## Computed ionisation energy, band gap and electron affinity for a set of films with (001) faces

The ionisation energy, band gap and electron affinity given below for 6 films with (001) faces were obtained from revPBE calculations performed with SIESTA. The crystal structures had previously been relaxed with PBE.

```
crystal,crystal structure,film,ionisation energy (eV),band gap (eV),electron affinity (eV)
Sc2AlN3(001),Immm,18.5 Å,2.8,0.709,2.1
KMnS2(001),C2/c,4.9 Å,3.6,0.977,2.6
NaBiO2(001),C2/c,7.2 Å,4.1,1.353,2.7
NiWO4(001),P2/c,5.0 Å,6.2,0.225,5.9
YVO4(001),I4_1/a,11.3 Å,7.0,2.669,4.3
HfGeO4(001),I4_1/a,7.9 Å,7.3,3.461,3.8
```

The band gap ranges from 0.225 eV for NiWO4(001) to 3.461 eV for HfGeO4(001). On the whole, the ionisation energy tends to be higher where the band gap is larger. A comparison of KMnS2(001) and NiWO4(001) runs against this tendency. KMnS2(001) has the larger band gap of the two (0.977 eV against 0.225 eV), while its ionisation energy (3.6 eV) is lower than that of NiWO4(001) (6.2 eV).